The table below lists the electron affinity, minimum direct gap and ionisation energy of 6 sheets that contain hafnium, all calculated with PBEsol in GPAW 26.7.0. Structural relaxation had been carried out earlier with r2SCAN+D3(BJ), and the relaxed structures were used as given.

```json
[
  {"crystal": "Hf2SnS6", "form": "single layer", "electron affinity (eV)": 5.5, "minimum direct gap (eV)": 1.6, "ionisation energy (eV)": 6.57},
  {"crystal": "HfS2", "form": "3 layers", "electron affinity (eV)": 5.3, "minimum direct gap (eV)": 1.8, "ionisation energy (eV)": 6.39},
  {"crystal": "Hf3SeS5", "form": "2 layers", "electron affinity (eV)": 5.2, "minimum direct gap (eV)": 1.5, "ionisation energy (eV)": 6.19},
  {"crystal": "HfTiS4", "form": "single layer", "electron affinity (eV)": 5.7, "minimum direct gap (eV)": 0.4, "ionisation energy (eV)": 6.09},
  {"crystal": "HfS3", "form": "2 layers", "electron affinity (eV)": 4.9, "minimum direct gap (eV)": 1.0, "ionisation energy (eV)": 5.89},
  {"crystal": "HfSeS", "form": "3 layers", "electron affinity (eV)": 5.2, "minimum direct gap (eV)": 0.6, "ionisation energy (eV)": 5.76}
]
```

Across the table, the ionisation energy was generally higher for crystals whose minimum direct gap was larger. Against this tendency, HfS2 had a larger minimum direct gap than Hf2SnS6 (1.8 eV against 1.6 eV) but an ionisation energy that was lower (6.39 eV against 6.57 eV).